### Density and volume per atom in a set of crystals of space group C2/m that contain iridium

For 17 crystals of space group C2/m that contain iridium the calculated density and volume per atom are given below. The calculations used PET-OMat-S and were run in UPET 0.3.1. Unlike the other columns, the mean atomic mass is taken from the formula rather than calculated.

| crystal | density (g/cm³) | volume per atom (Å³) | mean atomic mass (u) |
|---|---|---|---|
| NbV2IrO8 | 6.47 | 11.02 | 43 |
| Na2IrO3 | 6.77 | 11.70 | 48 |
| HfV2IrO8 | 7.48 | 11.11 | 50 |
| HfIrMo2O8 | 8.01 | 11.93 | 58 |
| HfIrRu2O8 | 8.57 | 11.32 | 58 |
| NiIrSi4 | 6.92 | 14.52 | 61 |
| Al3Ir | 7.65 | 14.82 | 68 |
| Al5Co2Ir3 | 10.61 | 12.98 | 83 |
| LaMn2Ir2As12 | 8.22 | 18.22 | 90 |
| Mn2CoIr | 12.77 | 11.73 | 90 |
| MnIr | 15.20 | 13.50 | 124 |
| Mn2PtIr | 16.19 | 12.75 | 124 |
| Co2PtIr | 15.76 | 13.31 | 126 |
| IrTe2 | 10.01 | 24.74 | 149 |
| NiIr7 | 20.60 | 14.15 | 176 |
| Hf4CoIr7 | 17.82 | 16.45 | 177 |
| Ir5Ru | 20.45 | 14.37 | 177 |

IrTe2 has the largest volume per atom here, at 24.74 Å³, and NbV2IrO8 the smallest, at 11.02 Å³. Crystals with a higher mean atomic mass tend to have a larger volume per atom as well, though not in every case. Mn2PtIr and NiIrSi4 go against this tendency. Mn2PtIr has the higher mean atomic mass (124 u against 61 u), yet its volume per atom is smaller (12.75 Å³ against 14.52 Å³).